### Computed mean nearest-neighbour distance, density and maximum zone-centre phonon frequency without LO shift of selected crystals of the CsCl type

For 10 crystals of the CsCl type, the table reports the mean nearest-neighbour distance, density and maximum zone-centre phonon frequency without LO shift, computed at the EAM level in LAMMPS.

```
crystal  mean nearest-neighbour distance (Å)  density (g/cm³)  max. phonon at Γ, no LO shift (cm⁻¹)
AuW                                     2.80            18.64                                 139.9
CoPt                                    2.53            16.97                                 224.7
AgW                                     2.78            14.69                                 192.7
CuW                                     2.63            14.64                                 232.1
CuPd                                    2.61            10.34                                 205.2
NiCu                                    2.51             8.38                                 236.0
TiMo                                    2.77             7.29                                 247.1
TiCu                                    2.67             6.30                                 253.4
AlNi                                    2.45             6.26                                 322.6
MgZr                                    3.04             4.44                                 314.1
```

Values of the mean nearest-neighbour distance lie between 2.45 Å, for AlNi, and 3.04 Å, for MgZr. No systematic connection between the maximum zone-centre phonon frequency without LO shift and the mean nearest-neighbour distance is apparent in these data. Moving down the group gives a mean nearest-neighbour distance that increases without exception: CuW 2.63 Å, AgW 2.78 Å, AuW 2.80 Å.